For 17 films that contain indium, the surface energy and mean nearest-neighbour distance were calculated with PET-OMAD-S+D3(BJ) using UPET 0.3.1. The results are collected in the following table.

\begin{tabular}{lrrrr}
\hline
crystal & crystal structure & film & surface energy (J/m²) & mean nearest-neighbour distance (Å) \\
\hline
In5SbAs4(11-20) & R3m & 4.4 Å & 0.6 & 2.62 \\
InAs(10-10) & wurtzite & 14.9 Å & 0.7 & 2.59 \\
SrIn2P2(11-20) & P6\_3/mmc & 6.1 Å & 1.1 & 2.59 \\
AlIn2SbAs2(100) & Imm2 & 8.7 Å & 0.8 & 2.56 \\
In2AsP(11-20) & R3m & 6.3 Å & 0.9 & 2.55 \\
AlGaInAs3(010) & Imm2 & 6.2 Å & 0.9 & 2.48 \\
In2S3(11-20) & R-3 & 9.7 Å & 0.7 & 2.46 \\
AlIn2AsP2(11-20) & P3m1 & 8.2 Å & 0.9 & 2.44 \\
AlGaInP3(11-20) & P3m1 & 8.0 Å & 1.1 & 2.35 \\
ScInN2(110) & P4/mmm & 9.0 Å & 1.6 & 2.21 \\
YScInN3(11-20) & P3m1 & 8.4 Å & 2.7 & 2.18 \\
InN(110) & zinc blende & 10.6 Å & 1.8 & 2.11 \\
In2O3(10-11) & R-3c & 4.6 Å & 1.5 & 2.07 \\
GaInO3(11-20) & R3c & 7.9 Å & 1.6 & 1.95 \\
AlGaInN3(11-20) & P3m1 & 9.8 Å & 2.0 & 1.91 \\
Al2GaInN4(010) & Cm & 4.8 Å & 2.3 & 1.87 \\
InCuO2(10-10) & R-3m & 5.7 Å & 1.6 & 1.86 \\
\hline
\end{tabular}

The mean nearest-neighbour distance ranges from 1.86 Å for InCuO2(10-10) to 2.62 Å for In5SbAs4(11-20). In most cases, a crystal with a larger mean nearest-neighbour distance has a lower surface energy. YScInN3(11-20) and InCuO2(10-10) run against this tendency. YScInN3(11-20) has the larger mean nearest-neighbour distance of the two (2.18 Å against 1.86 Å), yet its surface energy is higher (2.7 J/m² against 1.6 J/m²). For ScInN2(110) and YScInN3(11-20) the mean nearest-neighbour distance is 2.21 Å and 2.18 Å, nearly equal, whereas the surface energy is clearly different, 1.6 J/m² and 2.7 J/m².